The table lists 9 crystals that contain phosphorus. For each, the transverse speed of sound and shear modulus come from PET-MAD-S 1.6 calculations run in UPET.

\begin{tabular}{lrrr}
\hline
crystal & structure & transverse speed of sound (km/s) & shear modulus (GPa) \\
\hline
Ta2Nb4AsP5 & Cm & 3.45 & 98.00 \\
Nb4As3P & C2 & 3.45 & 90.31 \\
Al4B2P5N & P1 & 5.31 & 75.35 \\
Y3AlP4 & Pm-3m & 3.55 & 49.81 \\
ZnBeGe2As2P2 & C2 & 3.32 & 49.57 \\
Al6Sb2As3P & P31m & 3.11 & 36.10 \\
In5AsP4 & R3m & 2.40 & 28.51 \\
In4SbAsP2 & Pmm2 & 2.22 & 25.70 \\
In5Sb3P2 & Imm2 & 2.10 & 23.71 \\
\hline
\end{tabular}

On the whole, the shear modulus is higher where the transverse speed of sound is higher. Al4B2P5N and Ta2Nb4AsP5 go against this. The transverse speed of sound of Al4B2P5N is higher (5.31 km/s against 3.45 km/s), but its shear modulus is lower (75.35 GPa against 98.00 GPa). The transverse speed of sound ranges from 2.10 km/s for In5Sb3P2 to 5.31 km/s for Al4B2P5N. Split the table by whether the crystals contain indium: the 3 that do average 2.24 km/s in transverse speed of sound, the others 3.70 km/s.